The table lists maximum atomic spin moment and maximum gap near the Fermi level for 12 point defects in crystals that contain oxygen, calculated with PBEsol in Quantum ESPRESSO.

| crystal | crystal structure | defect | max. spin moment of an atom (μB) | max. gap near the Fermi level (eV) |
|---|---|---|---|---|
| Mn3Zn2O8 | P6_3mc | Cu-doped, cell of 26 atoms | 2.39 | 0.36 |
| NbSi2BiO8 | I-4m2 | P-doped, cell of 36 atoms | 0.24 | 0.46 |
| Li4CrMoO8 | Amm2 | Cr-on-Li antisite (site 2 of 3), cell of 28 atoms | 2.07 | 1.23 |
| AlGaO3 | R32 | Pb-doped, cell of 40 atoms | 0.13 | 1.90 |
| LiMgVO4 | Cmcm | Zn-doped, cell of 28 atoms | 0.41 | 3.02 |
| Mg3Al2O6 | R3m | Mg vacancy (site 2 of 3), cell of 43 atoms | 0.46 | 3.02 |
| Mg3ZnO4 | C2/m | Mg vacancy (site 2 of 2), cell of 31 atoms | 0.17 | 3.36 |
| Li3ClO | Pm-3m | N-doped, cell of 40 atoms | 0.59 | 3.71 |
| LaAlO3 | R-3c | Al vacancy, cell of 39 atoms | 0.21 | 3.93 |
| ZrO2 | P4_2/nmc | Ga-doped, cell of 24 atoms | 0.11 | 3.98 |
| BaAl2B2O7 | R32 | Ba vacancy, cell of 47 atoms | 0.11 | 4.84 |
| SiO2 | C2 | Ga-doped, cell of 24 atoms | 0.14 | 5.34 |

The data show a tendency for maximum atomic spin moment to decrease as maximum gap near the Fermi level increases: entries with a larger maximum gap near the Fermi level mostly have a smaller maximum atomic spin moment. N-doped Li3ClO and Pb-doped AlGaO3 do not follow this tendency. N-doped Li3ClO has the larger maximum gap near the Fermi level (3.71 eV against 1.90 eV), but its maximum atomic spin moment is larger (0.59 μB against 0.13 μB). The Mg vacancy in Mg3Al2O6 and P-doped NbSi2BiO8 also depart from the tendency. The Mg vacancy in Mg3Al2O6 has the larger maximum gap near the Fermi level, 3.02 eV compared with 0.46 eV, but its maximum atomic spin moment of 0.46 μB is larger than the 0.24 μB of P-doped NbSi2BiO8. The largest maximum gap near the Fermi level in the table belongs to Ga-doped SiO2 (5.34 eV), the smallest to Cu-doped Mn3Zn2O8 (0.36 eV).